**Calculated mean nearest-neighbour distance and density of crystals that contain aluminium**

Calculations with SevenNet-0+D3(BJ) in SevenNet gave the mean nearest-neighbour distance and density of 9 crystals that contain aluminium, which are collected in the table below. No calculation was needed for the mean atomic mass, which was derived from the formula of each crystal.

```
crystal                    mean nearest-neighbour distance (Å)  mean atomic mass (u)  density (g/cm³)
Al4GaSb2P3 (R3m)                                         2.423                  51.4            3.678
GaAl3N4 (I-42m)                                          1.898                  25.8            4.012
ZnAl2SiAs4 (I-42m)                                       2.404                  55.9            4.171
ScAlO3 (I4/mcm)                                          1.921                  24.0            4.178
AlGaSbP (I2_12_12_1)                                     2.439                  62.4            4.318
GaAlN2 (Pmn2_1)                                          1.902                  31.2            4.735
LaY3Al4O12 (Im-3m)                                       2.009                  35.3            5.712
LaYAl2O6 (P4/mmm)                                        2.021                  37.8            6.002
LaAlO3 (cubic perovskite)                                2.049                  42.8            6.556
```

No crystal in the table exceeded AlGaSbP in mean nearest-neighbour distance (2.439 Å), and none fell below GaAl3N4 (1.898 Å). On the whole, where the mean nearest-neighbour distance was larger, the mean atomic mass was higher too. This tendency did not hold for Al4GaSb2P3 and ZnAl2SiAs4. Although Al4GaSb2P3 had the larger mean nearest-neighbour distance (2.423 Å against 2.404 Å), its mean atomic mass of 51.4 u was lower than the 55.9 u of ZnAl2SiAs4.